Below are gap between filled and empty levels and maximum atomic spin moment for 7 point defects in crystals that contain oxygen. The values were computed with PBEsol, using VASP.

| crystal | crystal structure | defect | gap between filled and empty levels (eV) | max. spin moment of an atom (μB) |
|---|---|---|---|---|
| MgMn2O4 | I4_1/a | 12.5% N | 0.000 | 3.4 |
| HfO2 | P4_2/nmc | Hf vacancy, cell of 47 atoms | 0.083 | 0.5 |
| GaPO4 | I-4 | P interstitial, cell of 31 atoms | 0.815 | 0.3 |
| ZnO | P4_2/mnm | 6.25% Cu | 0.000 | 0.6 |
| V2Mn2O7 | C2/m | Zr-doped, cell of 33 atoms | 0.000 | 4.1 |
| NiSb2O4 | P4_2/mbc | Sb vacancy, cell of 27 atoms | 0.000 | 1.0 |
| ZrO2 | P4_2/nmc | Rh-doped, cell of 48 atoms | 0.434 | 0.6 |

As a tendency, maximum atomic spin moment is smaller in crystals whose gap between filled and empty levels is larger. The tendency does not hold for Rh-doped ZrO2 and the Hf vacancy in HfO2. Although the gap between filled and empty levels of Rh-doped ZrO2 (0.434 eV) is larger than that of the Hf vacancy in HfO2 (0.083 eV), its maximum atomic spin moment (0.6 μB) is larger than that of the Hf vacancy in HfO2 (0.5 μB). Zr-doped V2Mn2O7 has the largest maximum atomic spin moment in the table (4.1 μB), the P interstitial in GaPO4 the smallest (0.3 μB).